Here is what I got for 12 films with (110) faces that contain nickel. The table lists their work function, density of states near the Fermi level and surface energy, all calculated with PBE in GPAW 26.7.0.

```
crystal        crystal structure    film  work function (eV)  DOS within 0.2 eV of the Fermi level (states/eV per atom)  surface energy (J/m²)
VNiPt(110)                  Imm2  10.8 Å               4.984                                                        1.0                  2.028
Al2CoNi(110)                Pmm2   8.7 Å               4.549                                                        0.9                  1.323
NiPtSi(110)         half-Heusler   9.8 Å               5.025                                                        0.4                  1.430
ZrNi(110)                   Cmcm   6.3 Å               2.971                                                        1.0                  1.930
Co2NiIr(110)                Pmmm   4.2 Å               5.091                                                        1.5                  2.003
Ni2SiGe(110)                Pmm2  11.4 Å               4.657                                                        0.3                  0.720
TaAlNiRu(110)               P4mm   6.4 Å               4.480                                                        0.8                  1.873
MnNiSb(110)         half-Heusler   8.3 Å               4.377                                                        0.3                  1.196
MnNi(110)                 P4/mmm   6.1 Å               4.540                                                        0.8                  1.800
TaNi2(110)                I4/mmm  11.2 Å               4.725                                                        0.6                  2.120
AlNiCu(110)                 Imm2  10.5 Å               4.770                                                        0.5                  1.355
NiPt(110)                 P4/mmm  11.5 Å               5.263                                                        1.5                  2.016
```

- The density of states near the Fermi level and the surface energy follow each other fairly well: a higher density of states near the Fermi level mostly means a higher surface energy, with some exceptions.
- I'd point to ZrNi(110) and TaNi2(110) as one exception. The density of states near the Fermi level is 1.0 states/eV per atom for ZrNi(110) and 0.6 states/eV per atom for TaNi2(110), while the surface energy is 1.930 J/m² for ZrNi(110) and 2.120 J/m² for TaNi2(110), so the surface energy of ZrNi(110) is lower despite its higher density of states near the Fermi level.
- I get the highest surface energy for TaNi2(110), 2.120 J/m², and the lowest surface energy for Ni2SiGe(110), 0.720 J/m².